### Crystals that contain molybdenum and their density of states near the Fermi level and density

This table covers 8 crystals that contain molybdenum. Their density of states near the Fermi level and density were calculated with LDA using VASP 6.6.1.

```
crystal,structure,DOS within 0.2 eV of the Fermi level (states/eV per atom),density (g/cm³)
WMoSiN,Pmm2,0.4,10.72
VMo3N4,P-3m1,0.4,8.76
TaNbWMo3,Cmm2,0.5,13.06
AlMo,Cmmm,0.5,6.94
IrMo,WC type,0.8,16.61
TiMo3,P2/m,0.8,9.31
VMoN2,P4/mmm,0.8,7.99
Co2AgMo,P4/mmm,1.3,10.74
```

In this set, the density of states near the Fermi level does not follow the density in any recognizable way. In this set the density is highest for IrMo (16.61 g/cm³) and lowest for AlMo (6.94 g/cm³).